### Crystals of three elements and their calculated densities of states near the Fermi level

For 10 crystals of three elements we calculated the densities of states near the Fermi level with PBE+D3(BJ) in GPAW 26.7.0, and the table collects the results. The geometry of each crystal comes from an earlier relaxation with PBEsol. Keep in mind that the mean atomic mass comes from the formula, not from the calculations.

\begin{tabular}{lrrr}
\hline
crystal & structure & DOS within 0.2 eV of the Fermi level (states/eV per atom) & mean atomic mass (u) \\
\hline
NaZnO4 & P2/m & 0.75 & 25.39 \\
InBP2 & R3m & 0.08 & 46.89 \\
Na6ZnSn2 & C2/m & 0.11 & 48.97 \\
CdSnP2 & P3m1 & 0.14 & 73.27 \\
In3AuP4 & Pmmm & 0.36 & 83.17 \\
Cd2AsBr & P3m1 & 0.14 & 94.91 \\
Zn2HgSn & F-43m & 0.38 & 112.52 \\
InAuSn & R-3m & 0.36 & 143.50 \\
InAu4Sn & R3 & 0.29 & 170.23 \\
GaAu4Pb & R3 & 0.36 & 177.47 \\
\hline
\end{tabular}

The density of states near the Fermi level spans from 0.08 states/eV per atom for InBP2 up to 0.75 states/eV per atom for NaZnO4. The density of states near the Fermi level and the mean atomic mass seem unrelated for these crystals, at least in any way the table makes clear.